## Results for crystals of space group R32: lattice parameter c, mean nearest-neighbour distance and maximum atomic spin moment

This table lists the lattice parameter c, mean nearest-neighbour distance and maximum atomic spin moment of 7 crystals of space group R32, calculated with r2SCAN in the unnamed plane-wave code. No calculation is needed for the mean atomic mass, since the formula fixes it.

| crystal | c (Å) | mean atomic mass (u) | mean nearest-neighbour distance (Å) | max. spin moment of an atom (μB) |
|---|---|---|---|---|
| TiAl2BiO6 | 12.8420 | 40.7 | 1.95 | 0.8 |
| LaTiAl2O6 | 12.9673 | 33.7 | 1.95 | 0.8 |
| Ba6Ni5O15 | 12.7249 | 52.2 | 2.03 | 1.6 |
| CrBiO3 | 14.0641 | 61.8 | 2.08 | 2.5 |
| AlFeO3 | 13.3259 | 26.2 | 1.90 | 3.8 |
| GaFeO3 | 13.5851 | 34.7 | 1.93 | 3.8 |
| InFeO3 | 14.0974 | 43.7 | 2.04 | 3.9 |

On the whole, a larger maximum atomic spin moment goes along with a larger lattice parameter c in this table. Ba6Ni5O15 and LaTiAl2O6 go against the trend. With 1.6 μB against 0.8 μB, Ba6Ni5O15 has the larger maximum atomic spin moment, yet its lattice parameter c of 12.7249 Å is smaller than the 12.9673 Å of LaTiAl2O6. For the 3 crystals that contain iron, the mean maximum atomic spin moment comes to 3.8 μB. The remaining crystals average 1.4 μB.